## Formation energy, mean nearest-neighbour distance, transverse speed of sound and Young's modulus of crystals of four elements, as calculated

For 9 crystals of four elements we calculated the formation energy, mean nearest-neighbour distance, transverse speed of sound and Young's modulus with SevenNet-0 in SevenNet 0.13.0, and the table collects the results.

```
crystal      structure  formation energy (eV/atom)  mean nearest-neighbour distance (Å)  transverse speed of sound (km/s)  Young's modulus (GPa)
Si2GePbO8         C2/m                     −1.8031                               1.8487                              3.92                    260
ScAlInN3          P3m1                     −0.8619                               2.1920                              3.50                    185
Al2GaInO6           Pm                     −2.3036                               1.8793                              2.86                    112
GaCuSn2O6           R3                     −1.4080                               2.0208                              2.73                    132
Ca3Ag3AsP2         P-6                     −0.7573                               2.7822                              2.11                     62
Al2In2SbAs3        R3m                     −0.2834                               2.5748                              2.07                     53
Ga2CuAgSe4         I-4                     −0.4686                               2.4786                              1.75                     45
Cs2ScInF6        Fm-3m                     −3.0614                               2.3688                              1.65                     31
In3SbAsP          P3m1                     −0.1604                               2.6536                              1.63                     37
```

In general, a higher transverse speed of sound comes with a higher Young's modulus in this table, with some exceptions. Al2GaInO6 and GaCuSn2O6 go against the trend. Al2GaInO6 has the higher transverse speed of sound of the two (2.86 km/s versus 2.73 km/s), but its Young's modulus of 112 GPa is lower than the 132 GPa we get for GaCuSn2O6. For the 3 crystals that contain oxygen, the transverse speed of sound averages 3.17 km/s, compared with 2.12 km/s for the remaining ones. The transverse speed of sound is highest for Si2GePbO8 (3.92 km/s) and lowest for In3SbAsP (1.63 km/s).

Keep in mind that a calculation of this kind cannot show whether each of these crystals can actually be made. Some of them exist only on paper.